**Crystals of space group P-3m1 compared by transverse speed of sound, elastic constant C11, static permittivity and refractive index**

The table lists the transverse speed of sound, elastic constant C11, static permittivity and refractive index of 13 crystals of space group P-3m1, calculated with PBE in VASP.

| crystal | transverse speed of sound (km/s) | C11 (GPa) | static relative permittivity | long-wavelength refractive index |
|---|---|---|---|---|
| CsNaI2 | 1.160 | 16 | 7.5 | 1.748 |
| Rb2SnF6 | 1.533 | 41 | 8.3 | 1.450 |
| CaMg2Sb2 | 2.603 | 78 | 17.6 | 3.267 |
| ScGaCu2O4 | 3.072 | 199 | 12.3 | 2.430 |
| LaYGa2O6 | 3.163 | 193 | 23.7 | 2.089 |
| CaMg2As2 | 3.278 | 102 | 16.3 | 3.014 |
| Sr2CaO3 | 3.652 | 166 | 19.5 | 1.953 |
| LaScAl2O6 | 3.847 | 215 | 22.8 | 2.044 |
| Mg2GeO4 | 3.910 | 161 | 9.0 | 1.774 |
| Li2SnN2 | 4.061 | 265 | 18.2 | 2.531 |
| LuScAl2O6 | 4.167 | 288 | 16.8 | 1.995 |
| ScAl2InO6 | 4.476 | 294 | 13.8 | 2.004 |
| ScAl2GaO6 | 4.835 | 322 | 15.3 | 1.990 |

Where the elastic constant C11 is higher, the transverse speed of sound is mostly higher too. ScGaCu2O4 and Mg2GeO4 go against this: ScGaCu2O4 has the higher elastic constant C11 (199 GPa against 161 GPa), yet its transverse speed of sound is lower (3.072 km/s against 3.910 km/s). The elastic constant C11 ranges from 16 GPa for CsNaI2 to 322 GPa for ScAl2GaO6.